Crystals that contain molybdenum, density and mean nearest-neighbour distance

This table holds the calculated density and mean nearest-neighbour distance of 10 crystals that contain molybdenum. The calculations were done in VASP at the rev-vdW-DF2 level. Unlike the other columns, the mean atomic mass is simply worked out from the formula.

| crystal | structure | density (g/cm³) | mean atomic mass (u) | mean nearest-neighbour distance (Å) |
|---|---|---|---|---|
| TiTaMo2Te8 | Pmm2 | 7.62 | 120.13 | 2.761 |
| Mo2Te2SeS | P3m1 | 7.04 | 93.02 | 2.570 |
| MoTeS | P-3m1 | 6.61 | 85.20 | 2.527 |
| ReMo3TeSe2S5 | Pm | 6.58 | 76.66 | 2.450 |
| W3MoS8 | Imm2 | 6.96 | 75.33 | 2.414 |
| MoSeS | R3m | 6.01 | 68.99 | 2.456 |
| TaMoS4 | C2/m | 6.03 | 67.52 | 2.431 |
| VWMo2S8 | Pmm2 | 5.36 | 56.93 | 2.387 |
| MoO2 | fluorite | 7.09 | 42.65 | 2.135 |
| WMo3O12 | Amm2 | 5.41 | 41.48 | 1.807 |

The mean nearest-neighbour distance is largest for TiTaMo2Te8 (2.761 Å) and smallest for WMo3O12 (1.807 Å). Crystals with a larger mean nearest-neighbour distance mostly have a higher mean atomic mass as well. This does not hold for MoSeS and ReMo3TeSe2S5. The mean nearest-neighbour distance of MoSeS is larger (2.456 Å against 2.450 Å), but its mean atomic mass of 68.99 u is lower than the 76.66 u of ReMo3TeSe2S5. Not all of these crystals may be possible to make, and calculations of this kind can't tell us which. Some exist only on paper.